### Point defects in crystals that contain selenium: maximum gap near the Fermi level, distance to the site's neighbours and change in volume per atom

Calculations with PBE+D3(BJ), carried out in VASP, yielded the maximum gap near the Fermi level, distance to the site's neighbours and change in volume per atom of the 8 point defects in crystals that contain selenium shown in the table.

```
crystal	crystal structure	defect	max. gap near the Fermi level (eV)	mean distance to neighbours (Å)	change in volume (%)
ZrSeS	P3m1	I-doped, cell of 27 atoms	0.48	2.96	1.5
W4Se3S5	P3m1	Cl-doped, cell of 36 atoms	0.35	2.54	0.1
WSe2	P6_3/mmc	25% Ta, +0.8% biaxial strain in the (0001) plane	0.24	2.57	-0.1
Al2SeS	P-6m2	As-doped, cell of 32 atoms	0.83	2.41	-0.7
WMoSe4	Pmma	P-doped, cell of 24 atoms	0.43	2.41	-1.5
Bi2Se3	Pnma	12.5% Cr	0.54	2.86	-2.5
SnSeS	P3m1	N-doped, cell of 24 atoms	0.29	2.22	-2.7
Sn4SeS7	Pm	14.3% P	0.32	2.61	-5.2
```

Values of maximum gap near the Fermi level extend from 0.24 eV, calculated for WSe2 with 25% Ta, up to 0.83 eV, calculated for As-doped Al2SeS. No consistent connection is found here between maximum gap near the Fermi level and distance to the site's neighbours.